For 14 crystals of two elements, we calculated the product of resistivity and mean free path, electron–phonon coupling constant and formation energy using PBEsol as implemented in the unnamed plane-wave code, and the results are collected here. The mean atomic mass is set by the formula, not by the calculations.

| crystal | structure | resistivity × mean free path (×10⁻¹⁶ Ω m²) | mean atomic mass (u) | electron–phonon coupling λ | formation energy (eV/atom) |
|---|---|---|---|---|---|
| LaPd3 | Cu3Au type | 18.62 | 114.5 | 0.11 | -0.785 |
| YMg3 | Fm-3m | 14.79 | 40.5 | 0.26 | -0.090 |
| ZrW2 | cubic Laves | 14.50 | 153.0 | 0.22 | -0.137 |
| MoSb | WC type | 14.36 | 108.9 | 0.35 | 0.212 |
| YCu5 | P6/mmm | 9.86 | 67.8 | 0.25 | -0.193 |
| TaCo3 | Cu3Au type | 9.45 | 89.4 | 0.18 | -0.276 |
| AgAu3 | Cmmm | 8.66 | 174.7 | 0.16 | -0.037 |
| ScZr3 | Cu3Au type | 8.20 | 79.7 | 1.19 | 0.021 |
| NbMo3 | Immm | 7.40 | 95.2 | 0.28 | -0.087 |
| W2Mo | P-3m1 | 7.27 | 154.5 | 0.32 | -0.004 |
| CuRh | P3m1 | 7.09 | 83.2 | 0.31 | 0.064 |
| NbMo3 | Fm-3m | 6.92 | 95.2 | 0.34 | -0.090 |
| NbMo2 | CdI2 type | 6.79 | 94.9 | 0.27 | -0.087 |
| NbRe2 | I4/mmm | 5.76 | 155.1 | 0.91 | -0.013 |

Crystals with a larger electron–phonon coupling constant tend to have a higher formation energy as well. The trend does not hold for YMg3 and AgAu3. Although YMg3 has the larger electron–phonon coupling constant (0.26 versus 0.16), its formation energy of -0.090 eV/atom is lower than the -0.037 eV/atom of AgAu3.